# Change in volume per atom and distance to the site's neighbours of point defects in crystals that contain iodine

We calculated the change in volume per atom and distance to the site's neighbours of 11 point defects in crystals that contain iodine with SevenNet-l3i5, using SevenNet, and collect the values below.

| crystal | crystal structure | defect | change in volume (%) | mean distance to neighbours (Å) |
|---|---|---|---|---|
| ThPbI5Br | Cc | Ta-doped, cell of 32 atoms | −2.849 | 2.77 |
| Cs2PtI6 | Fm-3m | 12.5% Ba | −2.587 | 3.94 |
| CuI | zinc blende | S-doped, cell of 32 atoms | −2.003 | 2.21 |
| Ba2AgIO6 | Fm-3m | Br-doped, cell of 40 atoms | −1.786 | 1.89 |
| SrZrPI | R3m | Na-doped, cell of 28 atoms | −1.242 | 2.89 |
| CsBa2PI2 | P-6m2 | Te-doped, cell of 24 atoms | −1.224 | 3.64 |
| BaLi4Se2I2 | P4/mmm | 12.5% Cl | −0.678 | 2.59 |
| KI | rock salt | Se-doped, cell of 32 atoms | −0.440 | 3.27 |
| NaCa2TlI6 | Amm2 | Se-doped, cell of 30 atoms | −0.008 | 2.91 |
| BaSrI2F2 | P2_1/m | O-doped, cell of 24 atoms | 3.204 | 2.60 |
| PbICl | Pnma | Te-doped, cell of 24 atoms | 5.163 | 3.04 |

Of all entries, Cs2PtI6 with 12.5% Ba has the largest distance to the site's neighbours, 3.94 Å, and Br-doped Ba2AgIO6 the smallest, 1.89 Å. In these data, the change in volume per atom does not follow the distance to the site's neighbours in any clear way. The distance to the site's neighbours barely separates BaLi4Se2I2 with 12.5% Cl (2.59 Å) from O-doped BaSrI2F2 (2.60 Å), while the change in volume per atom does: −0.678 % against 3.204 %.